### Calculated change in volume per atom, substitution energy and distance to the site's neighbours for hafnium-doped crystals

This table records the change in volume per atom, substitution energy and distance to the site's neighbours obtained for 11 hafnium-doped crystals. All values were calculated with r2SCAN in VASP.

| crystal | crystal structure | defect | change in volume (%) | substitution energy (eV) | mean distance to neighbours (Å) |
|---|---|---|---|---|---|
| TaP | I4_1md | Hf-doped, cell of 36 atoms | 0.6 | -0.4 | 2.5701 |
| TaNbAsP | Pc | Hf-doped, cell of 32 atoms | 0.7 | -0.3 | 2.6151 |
| Zr2CN | R-3m | Hf-doped, cell of 28 atoms | -0.4 | -0.1 | 2.2983 |
| TaSi2 | P6_422 | Hf-doped, cell of 27 atoms | 1.0 | -0.1 | 2.7303 |
| Nb3Al | Pm-3n | Hf-doped, cell of 32 atoms | 0.8 | 0.1 | 3.0447 |
| ScNi2 | cubic Laves | Hf-doped, cell of 24 atoms | -0.1 | 0.1 | 2.8633 |
| Zr3Ti2Si3 | P6_3/mcm | Hf-doped, cell of 32 atoms | 1.0 | 0.2 | 2.7669 |
| ZrAl3 | Cu3Au type | Hf-doped, cell of 32 atoms | -0.2 | 0.4 | 2.8761 |
| Ta | bcc | Hf-doped, cell of 32 atoms | 0.5 | 0.4 | 2.9193 |
| ScAl | CsCl type | Hf-doped, cell of 32 atoms | -0.3 | 0.5 | 2.9101 |
| GaIn2Sb3 | P3m1 | Hf-doped, cell of 24 atoms | -0.1 | 1.2 | 2.7865 |

Crystals with a larger distance to the site's neighbours mostly had a higher substitution energy as well. Hf-doped Nb3Al and Hf-doped GaIn2Sb3 did not follow this tendency. Hf-doped Nb3Al had the larger distance to the site's neighbours of the two (3.0447 Å against 2.7865 Å), but its substitution energy of 0.1 eV was lower than the 1.2 eV of Hf-doped GaIn2Sb3. Although Hf-doped Zr3Ti2Si3 and Hf-doped GaIn2Sb3 were nearly matched in distance to the site's neighbours (2.7669 Å against 2.7865 Å), the substitution energy came out at 0.2 eV for Hf-doped Zr3Ti2Si3 and 1.2 eV for Hf-doped GaIn2Sb3. The highest substitution energy was found for Hf-doped GaIn2Sb3, at 1.2 eV. The lowest substitution energy belonged to Hf-doped TaP, at -0.4 eV. The 4 crystals that contain tantalum had a mean substitution energy of -0.1 eV, the others one of 0.3 eV.

Defect energies were given for neutral defects, with atoms exchanged with the pure elements.